Using VASP at the PBE level, we have calculated the net spin moments per atom of 8 crystals of space group I4/mmm that contain cobalt. The results are collected in the table below. All structures had been optimised with PBEsol before the present calculations. The column for mean atomic mass is taken from the formula and is not a result of the calculations.

| crystal | mean atomic mass (u) | net moment per atom (μB) |
|---|---|---|
| MnGa2Co | 63 | 0.000 |
| SrCo2P2 | 53 | 0.132 |
| LaCo2P2 | 64 | 0.161 |
| CoAgSn | 95 | 0.168 |
| Ba2Zr2Co3O8 | 51 | 0.246 |
| LaCo2As2 | 81 | 0.333 |
| Co2NiCu | 60 | 0.951 |
| Mn2FeCo5 | 58 | 2.146 |

The largest net spin moment per atom in the table belongs to Mn2FeCo5 (2.146 μB), and the smallest to MnGa2Co (0.000 μB). No clear relationship between the net spin moment per atom and the mean atomic mass emerges from this table.